This table collects lattice parameter a and Poisson's ratio for 11 crystals of space group P4/nmm, all obtained from PET-MAD-S 1.6+D3(BJ) calculations in UPET 0.3.1. The calculations do not address whether these crystals can all be made. Some have not been made.

```
crystal	a (Å)	Poisson's ratio
ZrSiSe	3.6020	0.213
HfSiSe	3.5623	0.208
Li6SbAs	4.4046	0.167
BaZnSbF	4.4112	0.267
BaZnPF	4.1165	0.252
BaPbF4	4.5311	0.274
NaAgSe	4.5943	0.357
BaZnAsF	4.1980	0.255
YScN2	3.3316	0.166
BaLiTeF	4.4581	0.236
NaLiSe	4.4600	0.235
```

Sorting by Poisson's ratio shows a tendency: a higher Poisson's ratio is usually paired with a larger lattice parameter a. The tendency does not hold for BaZnAsF and NaLiSe. Although BaZnAsF has the higher Poisson's ratio, 0.255 against 0.235, its lattice parameter a of 4.1980 Å is smaller than the 4.4600 Å of NaLiSe.

The Poisson's ratio ranges from 0.166 for YScN2 to 0.357 for NaAgSe. The series BaZnPF 0.252, BaZnAsF 0.255, BaZnSbF 0.267 replaces one element by the next one down its group. The Poisson's ratio increases at every step.